# Films with (11-20) faces: computed density of states near the Fermi level and surface energy

Here are the calculated density of states near the Fermi level and surface energy for 14 films with (11-20) faces, obtained with PBEsol in Quantum ESPRESSO 7.5.

```
crystal	crystal structure	film	DOS within 0.2 eV of the Fermi level (states/eV per atom)	surface energy (J/m²)
Hf4C3N(11-20)	R-3m	4.9 Å	0.5	3.886
Ti4HgPbC2(11-20)	P-6m2	6.3 Å	1.0	2.183
AlNi(11-20)	R-3m	6.8 Å	0.7	1.955
BaSi2(11-20)	P6/mmm	12.3 Å	0.4	0.481
In2Bi(11-20)	P6_3/mmc	10.8 Å	0.5	0.416
LiIr(11-20)	WC type	7.9 Å	0.8	2.147
ZrTaC2(11-20)	R-3m	9.6 Å	0.4	3.596
MoAs(11-20)	P6_3/mmc	5.0 Å	1.0	1.758
HfTiN2(11-20)	P-6m2	7.4 Å	0.5	2.239
NbSi3C4(11-20)	R3m	4.7 Å	0.2	2.461
SrHfB2C2(11-20)	P-3m1	7.4 Å	0.4	1.370
Cu2AgSn(11-20)	P-6m2	4.1 Å	0.4	0.955
TaWN2(11-20)	P3m1	4.5 Å	0.4	1.593
Ni(11-20)	hcp	6.1 Å	1.8	2.666
```

Across these crystals, the surface energy says little about the density of states near the Fermi level. Of the crystals, 5 contain carbon. Their mean surface energy is 2.699 J/m², that of the others 1.579 J/m². The surface energy is highest for Hf4C3N(11-20) (3.886 J/m²) and lowest for In2Bi(11-20) (0.416 J/m²).